Listed: 7 crystals of space group P3m1 that contain copper, with their volume per atom, density of states near the Fermi level, formation energy and Fermi velocity from PBE+D3(BJ) calculations in VASP.

| crystal | volume per atom (Å³) | DOS within 0.2 eV of the Fermi level (states/eV per atom) | formation energy (eV/atom) | mean Fermi velocity (×10⁵ m/s) |
|---|---|---|---|---|
| ZnCuO2 | 11.81 | 0.69 | −0.877 | 2.081 |
| CuHgO2 | 14.11 | 0.83 | −0.221 | 1.823 |
| CuBiNF | 15.41 | 0.63 | −0.164 | 4.075 |
| InCu | 18.12 | 0.36 | 0.246 | 8.930 |
| Cu2PI | 21.29 | 0.63 | 0.118 | 4.506 |
| InCuSeS | 22.90 | 0.18 | −0.377 | 2.665 |
| CuBiSe2 | 26.36 | 0.40 | −0.054 | 4.007 |

Crystals with a higher formation energy mostly have a higher Fermi velocity as well. This does not hold for CuHgO2 and ZnCuO2. The formation energy of CuHgO2, −0.221 eV/atom, exceeds the −0.877 eV/atom of ZnCuO2, but the Fermi velocity of CuHgO2 is lower: 1.823 ×10⁵ m/s against 2.081 ×10⁵ m/s. The highest formation energy belongs to InCu, at 0.246 eV/atom. The lowest belongs to ZnCuO2, at −0.877 eV/atom.